This memo covers 6 crystals of space group R3 that contain oxygen. Their formation energy, elastic constant C13, birefringence and elastic constant C12 were calculated with the unnamed plane-wave code using PBEsol, and the results are tabulated below.

```
crystal    formation energy (eV/atom)  C13 (GPa)  birefringence, extraordinary less ordinary index  C12 (GPa)
Mg2TiSnO6                      -2.571       86.3                                            -0.214     131.10
NaZr2BiO6                      -2.654       66.5                                            -0.104      93.11
HfTiZn2O6                      -2.531      135.9                                            -0.060     165.59
MgSc2HfO6                      -3.396      102.9                                            -0.070     145.41
La2MgHfO6                      -3.383       56.3                                            -0.091     143.70
Mg2SiGeO6                      -2.517       79.8                                            -0.075     143.01
```

Of the crystals listed, Mg2SiGeO6 has the highest formation energy (-2.517 eV/atom) and MgSc2HfO6 the lowest (-3.396 eV/atom). Comparing elastic constant C13 with formation energy across the table shows no obvious pattern. Averaged over the 3 crystals that contain hafnium, the formation energy is -3.103 eV/atom. For the others the mean is -2.581 eV/atom.